Calculated density of states near the Fermi level, degree of spin polarisation near the Fermi level and maximum atomic spin moment are given for 8 crystals that contain palladium, using PBEsol as implemented in GPAW. Before the present calculations, each structure was relaxed with PBE. The formula alone determines the mean atomic mass listed in the table.

```
crystal      structure  DOS within 0.2 eV of the Fermi level (states/eV per atom)  mean atomic mass (u)  degree of spin polarisation (%)  max. spin moment of an atom (μB)
Fe5Pd            P-3m1                                                        1.1                 64.27                            57.49                               2.8
Fe4Pd             R-3m                                                        0.9                 65.96                            63.40                               2.7
MnFe4Ni3Pd2       P4mm                                                        0.8                 66.72                            51.20                               3.4
NiPd         CsCl type                                                        1.5                 82.56                            64.51                               0.8
Fe3Pd2Pt        P4/mmm                                                        0.7                 95.91                            53.34                               2.9
Fe2PdPt         P4/mmm                                                        0.7                103.30                            50.93                               2.9
Fe2Pd3Pt3        P-4m2                                                        1.0                127.02                            36.30                               3.2
MnPdPt2           P4mm                                                        1.2                137.88                             8.56                               3.7
```

A larger maximum atomic spin moment mostly goes with a lower degree of spin polarisation near the Fermi level, though not in every case. This does not hold for MnFe4Ni3Pd2 and Fe2PdPt: MnFe4Ni3Pd2 has the larger maximum atomic spin moment (3.4 μB against 2.9 μB), but its degree of spin polarisation near the Fermi level is higher (51.20 % against 50.93 %). On average, maximum atomic spin moment is 3.2 μB for the 4 crystals that contain platinum and 2.4 μB for the rest.